Unnamed-code calculations at the rVV10 level provide the gap between filled and empty levels, maximum shift of a host atom and outward shift of the neighbours listed here for 16 selenium vacancies.

| crystal | crystal structure | defect | gap between filled and empty levels (eV) | max. shift of a host atom (Å) | mean outward shift of neighbours (Å) |
|---|---|---|---|---|---|
| Ge2Sn2Se3S | Pm | Se vacancy (site 3 of 6), cell of 31 atoms | 0.239 | 0.536 | -0.37 |
| Ge4Sn4TeSe7 | Pm | Se vacancy (site 7 of 7), cell of 31 atoms | 0.690 | 0.795 | -0.12 |
| TeSe | P2 | Se vacancy (next to 1 Se and 1 Te), cell of 23 atoms | 0.000 | 0.250 | -0.09 |
| WMoTe2Se2 | P-6m2 | Se vacancy, cell of 23 atoms | 0.269 | 0.079 | -0.07 |
| Zr4Te3Se3S2 | P3m1 | Se vacancy (site 3 of 3), cell of 47 atoms | 0.000 | 0.746 | 0.29 |
| Bi4Te3Se3 | R3m | Se vacancy (site 1 of 3), cell of 29 atoms | 0.000 | 0.169 | -0.10 |
| Se | P3_121 | Se vacancy, +3% biaxial strain in the (0001) plane, cell of 26 atoms | 0.118 | 0.228 | -0.18 |
| GeSb2Se4 | R3m | Se vacancy (site 1 of 4), cell of 27 atoms | 0.000 | 0.411 | 0.20 |
| GeSe | Pnma | Se vacancy, +2% biaxial strain in the (100) plane, cell of 31 atoms | 0.560 | 0.469 | -0.44 |
| TiSnSe4 | P3m1 | Se vacancy (site 3 of 4), cell of 23 atoms | 0.000 | 0.171 | 0.02 |
| Ge8Te3Se3S2 | Pm | Se vacancy (site 2 of 3), cell of 31 atoms | 0.314 | 0.491 | -0.39 |
| Mo2TeSeS2 | P3m1 | Se vacancy (site 2 of 2), cell of 35 atoms | 0.000 | 0.069 | -0.03 |
| WTeSe | P6_3mc | Se vacancy, cell of 23 atoms | 0.473 | 0.157 | -0.13 |
| Ge3SnTeSe3 | Pm | Se vacancy (next to 3 Ge), cell of 31 atoms | 0.480 | 0.642 | -0.42 |
| Ga4TeSe3 | P3m1 | Se vacancy (site 3 of 3), cell of 31 atoms | 0.257 | 0.584 | 0.11 |
| GeSnTeSe | Pm | Se vacancy (next to 3 Ge), cell of 31 atoms | 0.360 | 0.845 | -0.15 |

Crystals with a larger outward shift of the neighbours mostly have a smaller gap between filled and empty levels. The Se vacancy in Ge4Sn4TeSe7 and the Se vacancy in Ge8Te3Se3S2 go against this tendency. The outward shift of the neighbours of the Se vacancy in Ge4Sn4TeSe7 is larger (-0.12 Å against -0.39 Å), but its gap between filled and empty levels is larger (0.690 eV against 0.314 eV). Of the crystals in the table, 7 contain germanium. Their mean gap between filled and empty levels is 0.378 eV, while the remaining ones average 0.124 eV.